**Calculated shear modulus, Poisson's ratio, longitudinal speed of sound and formation energy of crystals of four elements**

I calculated the shear modulus, Poisson's ratio, longitudinal speed of sound and formation energy of 10 crystals of four elements with PBEsol, using the unnamed code, and the values are collected below.

```
crystal              shear modulus (GPa)  Poisson's ratio  longitudinal speed of sound (km/s)  formation energy (eV/atom)
TaNbW2Si8 (P-1)                   170.18            0.179                                7.10                     -0.5002
Nb2Cr2CN (P4mm)                   170.11            0.261                                8.17                     -0.6365
Sc4GaInN6 (Pm)                    117.48            0.259                                8.05                     -1.3261
Al3NiPtIr (P4mm)                   75.13            0.337                                5.25                     -0.8417
AlGaPN (Pmm2)                      64.32            0.275                                7.29                     -0.5047
Ti2Al9Ni2Cu2 (P3m1)                63.64            0.264                                6.85                     -0.2831
Zn4Te2SeS (P2/m)                   32.66            0.310                                4.24                     -0.2863
In2CuSbSe2 (I-4m2)                 19.69            0.337                                3.72                     -0.2417
Cu2AgSbSe4 (I-42m)                 18.30            0.370                                3.86                     -0.1222
CsRb3Pb4Br12 (Pm)                   7.20            0.302                                2.22                     -1.4035
```

At the top of the range in Poisson's ratio is Cu2AgSbSe4 with 0.370, at the bottom TaNbW2Si8 with 0.179. Crystals with a higher shear modulus mostly have a lower Poisson's ratio. One exception is Al3NiPtIr: its shear modulus is higher than that of CsRb3Pb4Br12 (75.13 GPa against 7.20 GPa), yet its Poisson's ratio is higher (0.337 against 0.302). TaNbW2Si8 and Nb2Cr2CN are almost equal in shear modulus, at 170.18 GPa and 170.11 GPa. Their Poisson's ratios, 0.179 and 0.261, are clearly apart. Split by whether they contain selenium, the crystals give mean Poisson's ratios of 0.339 (the 3 that do) and 0.268 (the rest).